## Computed effective electron mass, density, effective hole mass and mean nearest-neighbour distance of crystals that contain strontium

For 11 crystals that contain strontium, we calculated the effective electron mass, density, effective hole mass and mean nearest-neighbour distance with HSE06 in VASP 6.6.1, and the results are collected below.

```
crystal             structure  electron mass (mₑ)  density (g/cm³)  hole mass (mₑ)  mean nearest-neighbour distance (Å)
SrCaO2                  P-3m1               0.588            4.272           1.051                                2.487
SrHfO3                 I4/mcm               0.581            7.697           2.014                                2.176
SrO                 rock salt               0.502            4.992           0.848                                2.583
SrO                 CsCl type               0.497            5.732           0.738                                2.691
SrBi2O6                 P-31m               0.401            6.939           4.484                                2.152
SrSe                CsCl type               0.385            5.039           0.348                                3.292
Sr2CaSe3                P-3m1               0.378            4.278           0.424                                3.065
SrMg2AsP                 P3m1               0.368            3.347           0.313                                2.735
Sr2CaTe3                P-3m1               0.341            4.622           0.346                                3.278
SrSiO3       cubic perovskite               0.330            5.578           0.859                                1.978
Sr2Cu2SeSF2              P4mm               0.308            5.273           0.778                                2.461
```

Crystals with a larger mean nearest-neighbour distance mostly show a smaller effective hole mass, with some exceptions. Comparing SrHfO3 and SrSiO3 shows an exception. The mean nearest-neighbour distance is larger for SrHfO3 (2.176 Å) than for SrSiO3 (1.978 Å). The effective hole mass, however, is larger for SrHfO3 (2.014 mₑ) than for SrSiO3 (0.859 mₑ).